For each of 12 mercury-doped crystals, the table gives the substitution energy and change in volume per atom as calculated with LDA in VASP 6.6.1.

```
crystal     crystal structure                      defect  substitution energy (eV)  change in volume (%)
GaIn2N3                  P3m1  Hg-doped, cell of 36 atoms                     3.785                   1.8
Al5GaPN5                 P3m1  Hg-doped, cell of 36 atoms                     4.186                   2.6
RbLiO                P6_3/mmc  Hg-doped, cell of 24 atoms                     3.685                   8.8
AlRu                CsCl type  Hg-doped, cell of 32 atoms                     3.261                   1.7
Mg5Te3Se2                R-3m  Hg-doped, cell of 30 atoms                     2.324                   1.0
In2S3                    R-3c  Hg-doped, cell of 30 atoms                     2.288                   0.3
AuPd                     R-3m  Hg-doped, cell of 32 atoms                    -0.333                   0.5
AlIn2Sb2As               Imm2  Hg-doped, cell of 30 atoms                     0.910                   0.9
LiAgCl2              I4_1/amd  Hg-doped, cell of 32 atoms                     0.668                   2.5
Ga3InSb4                  R3m  Hg-doped, cell of 32 atoms                     0.612                   0.8
Sc3AlInN5                 R3m  Hg-doped, cell of 40 atoms                     6.540                   2.5
TiNbAl2Ru4             P4/mmm  Hg-doped, cell of 32 atoms                     3.164                   1.4
```

The highest substitution energy in the table belongs to Hg-doped Sc3AlInN5, at 6.540 eV, and the lowest to Hg-doped AuPd, at -0.333 eV. There is a general tendency for a higher substitution energy to be accompanied by a larger change in volume per atom. Hg-doped TiNbAl2Ru4 is an exception: its substitution energy is higher than that of Hg-doped LiAgCl2 (3.164 eV against 0.668 eV), yet its change in volume per atom is smaller (1.4 % against 2.5 %). The comparison of Hg-doped Sc3AlInN5 with Hg-doped RbLiO gives a further exception. The substitution energy is 6.540 eV for Hg-doped Sc3AlInN5 and 3.685 eV for Hg-doped RbLiO, so Hg-doped Sc3AlInN5 has the higher substitution energy, yet its change in volume per atom of 2.5 % is smaller than the value of 8.8 % for Hg-doped RbLiO. The mean substitution energy is 4.837 eV for the 3 crystals that contain nitrogen and 1.842 eV for the remainder.

The defects considered carry no charge, and their energies assume that atoms are exchanged with the pure elements.